The table below lists the shear modulus, formation energy and longitudinal speed of sound of 6 crystals of space group Immm that contain oxygen, calculated with PBE in the unnamed code.

```
crystal   shear modulus (GPa)  formation energy (eV/atom)  longitudinal speed of sound (km/s)
Si3SnO8                141.93                      -2.223                                9.19
TiVW2O8                115.46                      -2.310                                7.06
Zr2HfO6                105.89                      -3.357                                7.09
Zr3HfO8                 94.66                      -3.391                                7.26
GeSnO4                  93.80                      -1.555                                6.93
Li2Ag2SO                 9.41                      -0.846                                3.66
```

There is a general tendency for the longitudinal speed of sound to be higher in crystals whose shear modulus is higher. Comparing TiVW2O8 with Zr3HfO8 gives a counterexample. The shear modulus is higher for TiVW2O8 (115.46 GPa against 94.66 GPa), while the longitudinal speed of sound is lower (7.06 km/s against 7.26 km/s). The longitudinal speed of sound ranges from 3.66 km/s for Li2Ag2SO to 9.19 km/s for Si3SnO8.